# Densities of states near the Fermi level of crystals that contain molybdenum

Listed below are 17 crystals that contain molybdenum together with their densities of states near the Fermi level. The values come from LDA calculations performed in Elk. The crystal structures used here had previously been relaxed with PBEsol. The mean atomic mass column follows from the formula of each crystal and is included for reference.

| crystal | structure | mean atomic mass (u) | DOS within 0.2 eV of the Fermi level (states/eV per atom) |
|---|---|---|---|
| ZrNbMo2N4 | P2/m | 54 | 0.32 |
| TiMoN2 | P-6m2 | 43 | 0.36 |
| TaMo2 | I4/mmm | 124 | 0.43 |
| HfTiMoN3 | P3m1 | 61 | 0.48 |
| NbMo2 | CdI2 type | 95 | 0.54 |
| WMo | Cmmm | 140 | 0.55 |
| PdMoSi2 | P4/mmm | 65 | 0.55 |
| MoSb | NiAs type | 109 | 0.61 |
| HfMo3N4 | P4/mmm | 65 | 0.64 |
| TiMoH | Amm2 | 48 | 0.67 |
| Al3Mo | I4/mmm | 44 | 0.77 |
| Ni3Mo | Pmmn | 68 | 0.78 |
| MoN | rock salt | 55 | 0.81 |
| Al2NiMo | Heusler | 52 | 0.85 |
| MoN | zinc blende | 55 | 0.99 |
| CsMoF3 | cubic perovskite | 57 | 1.03 |
| NiMo2 | fluorite | 84 | 1.29 |

Comparing the density of states near the Fermi level with the mean atomic mass across the table reveals no consistent pattern. Although their densities of states near the Fermi level are almost equal, at 0.54 states/eV per atom and 0.55 states/eV per atom, NbMo2 and WMo differ markedly in mean atomic mass: 95 u against 140 u. A mean density of states near the Fermi level of 0.97 states/eV per atom is found for the 3 crystals that contain nickel, against 0.62 states/eV per atom for all other entries.